**Computed electron affinity, band gap and ionisation energy of single layers**

This table lists electron affinity, band gap and ionisation energy for 10 single layers. All values were calculated with rSCAN in VASP 6.6.1. Geometries were taken from a PBEsol relaxation done beforehand.

| crystal | electron affinity (eV) | band gap (eV) | ionisation energy (eV) |
|---|---|---|---|
| As2Te3 | 3.712 | 0.915 | 4.63 |
| PtSnSe4 | 4.737 | 1.052 | 5.79 |
| ZnSnI6 | 5.268 | 1.171 | 6.44 |
| ZnSnI4Br2 | 5.175 | 1.465 | 6.64 |
| CdAsO3 | 6.045 | 1.654 | 7.70 |
| GaTe | 3.782 | 1.761 | 5.54 |
| WMo2Se2S4 | 4.003 | 1.848 | 5.85 |
| ZnSnI2Br4 | 5.077 | 1.867 | 6.94 |
| GaIn2Te3 | 3.743 | 1.906 | 5.65 |
| BiCl3 | 4.207 | 3.844 | 8.05 |

A higher ionisation energy tends to go with a larger electron affinity. Compare BiCl3 with ZnSnI6. The ionisation energy of BiCl3, 8.05 eV, is higher than the 6.44 eV of ZnSnI6. The electron affinity of BiCl3, 4.207 eV, is smaller than the 5.268 eV of ZnSnI6. This goes against the tendency.